**Calculated band gap and electron affinity of films that contain nitrogen**

Using WC in GPAW 26.7.0, we obtained the band gap and electron affinity of 8 films that contain nitrogen. The table shows them. Structural relaxation was done separately, with PBEsol.

| crystal | crystal structure | film | band gap (eV) | electron affinity (eV) |
|---|---|---|---|---|
| AlBN2(11-20) | P3m1 | 7.1 Å | 2.5 | 2.495 |
| AlGaPN(010) | Cm | 5.2 Å | 1.3 | 3.955 |
| ScAlInN3(010) | Imm2 | 6.7 Å | 1.5 | 2.943 |
| In3SbPN(11-20) | P3m1 | 8.1 Å | 0.2 | 4.314 |
| In2AsN(11-20) | R3m | 3.9 Å | 1.5 | 3.643 |
| Sc3Al2N5(001) | – | 11 Å, Al at the surface | 0.2 | 5.159 |
| InAlN2(100) | Pmn2_1 | 9.9 Å | 1.3 | 4.242 |
| BN(110) | zinc blende | 5.1 Å | 2.4 | 3.927 |

Compare AlGaPN(010) and BN(110). Their electron affinities, 3.955 eV and 3.927 eV, are almost equal. Their band gaps, 1.3 eV and 2.4 eV, are clearly different. In most cases, a larger electron affinity goes with a smaller band gap. BN(110) and ScAlInN3(010) go against this trend. The electron affinity of BN(110) is larger (3.927 eV against 2.943 eV). Yet its band gap is larger: 2.4 eV against 1.5 eV.